# Calculated values: effective hole mass and shear modulus of crystals of space group Cm that contain sulfur

The following table gives calculated effective hole mass and shear modulus for 9 crystals of space group Cm that contain sulfur. The calculations used PBEsol as implemented in VASP. Whether all of these crystals can be prepared is not shown by such calculations, and several exist only in theory.

<table>
<tr><th>crystal</th><th>hole mass (mₑ)</th><th>shear modulus (GPa)</th></tr>
<tr><td>Cd4Te3S</td><td>0.1</td><td>14.06</td></tr>
<tr><td>Ga4Te2SeS3</td><td>0.5</td><td>18.99</td></tr>
<tr><td>Al2Se2S</td><td>0.8</td><td>20.14</td></tr>
<tr><td>Cs2RbKS6</td><td>3.0</td><td>8.46</td></tr>
<tr><td>Y2Tl2TeS3</td><td>0.5</td><td>24.84</td></tr>
<tr><td>Mg2TeS</td><td>0.5</td><td>12.96</td></tr>
<tr><td>Bi3SbTe3S3</td><td>0.3</td><td>16.83</td></tr>
<tr><td>Ga2Se2S</td><td>0.8</td><td>21.24</td></tr>
<tr><td>Mg2Zn4Te3S3</td><td>0.3</td><td>20.94</td></tr>
</table>

No consistent trend connects the shear modulus with the effective hole mass in this table. Among the crystals listed, Y2Tl2TeS3 has the highest shear modulus, at 24.84 GPa, and Cs2RbKS6 the lowest shear modulus, at 8.46 GPa.